# Crystals of space group P2/m, with calculated mean nearest-neighbour distance, density and density of states near the Fermi level

Listed here are 11 crystals of space group P2/m together with their mean nearest-neighbour distance, density and density of states near the Fermi level. The values were computed with PBEsol in Quantum ESPRESSO. Unlike the other columns, the mean atomic mass was not calculated but derived from the formula.

```
crystal    mean nearest-neighbour distance (Å)  density (g/cm³)  mean atomic mass (u)  DOS within 0.2 eV of the Fermi level (states/eV per atom)
NaZnO4                                    1.67             3.94                  25.4                                                        0.7
CrFeB8                                    1.77             4.52                  19.4                                                        0.2
V2PNO                                     2.02             3.75                  32.6                                                        0.8
ZrTi2NbN4                                 2.14             6.83                  42.0                                                        0.4
ZrHfCN                                    2.28            10.19                  73.9                                                        0.3
Ni7Pd                                     2.44             9.76                  64.7                                                        1.6
MnCoNi2                                   2.45             9.00                  57.8                                                        1.2
Al2CoCu                                   2.51             5.90                  44.1                                                        0.6
AlCu2Pt                                   2.57            11.18                  87.3                                                        0.3
Al3Cu2Ag                                  2.61             6.18                  52.7                                                        0.3
NbRe3                                     2.66            17.77                 162.9                                                        0.9
```

Among these crystals the mean nearest-neighbour distance is largest for NbRe3 (2.66 Å) and smallest for NaZnO4 (1.67 Å). In general, the mean nearest-neighbour distance is larger where the mean atomic mass is higher. Compared with Al2CoCu, ZrHfCN has a higher mean atomic mass, 73.9 u against 44.1 u. Its mean nearest-neighbour distance, however, is smaller: 2.28 Å against 2.51 Å.